These are calculated values, not measured ones: minimum direct gap, electron affinity and surface energy for 11 films that contain mercury, computed with PBEsol using GPAW 26.7.0.

| crystal | crystal structure | film | minimum direct gap (eV) | electron affinity (eV) | surface energy (J/m²) |
|---|---|---|---|---|---|
| Ga2HgSe2(010) | C2/m | 3.7 Å | 1.4 | 3.793 | 0.42 |
| Hg2P3Cl(001) | C2/c | 3.7 Å | 2.2 | 3.426 | 0.40 |
| MgCd2HgSe4(010) | Cm | 4.3 Å | 1.9 | 3.893 | 0.29 |
| ZnCdHgTe3(010) | Imm2 | 6.7 Å | 1.2 | 3.841 | 0.28 |
| CdHg2Se3(11-20) | P3m1 | 6.5 Å | 0.9 | 4.467 | 0.28 |
| ZnHgSe2(10-10) | P6_3mc | 10.8 Å | 0.5 | 4.783 | 0.28 |
| Cd5HgTe3Se3(010) | Cm | 13.4 Å | 0.8 | 4.493 | 0.27 |
| HgS(110) | zinc blende | 14.6 Å | 0.3 | 5.165 | 0.26 |
| MgHgTeSe(11-20) | P3m1 | 6.7 Å | 1.6 | 4.126 | 0.26 |
| MgHg2Te3(100) | I-4m2 | 4.6 Å | 1.5 | 3.765 | 0.20 |
| Hg2TeSe(110) | Pmc2_1 | 11.6 Å | 0.4 | 4.702 | 0.15 |

The extremes of the minimum direct gap are Hg2P3Cl(001) at 2.2 eV and HgS(110) at 0.3 eV. There is a tendency for the electron affinity to be smaller where the minimum direct gap is larger. MgCd2HgSe4(010) and Ga2HgSe2(010) go against this: the minimum direct gap of MgCd2HgSe4(010) is larger (1.9 eV against 1.4 eV), yet its electron affinity is larger (3.893 eV against 3.793 eV). Averaged over the 3 entries that contain magnesium, the minimum direct gap is 1.7 eV. The remaining crystals average 1.0 eV.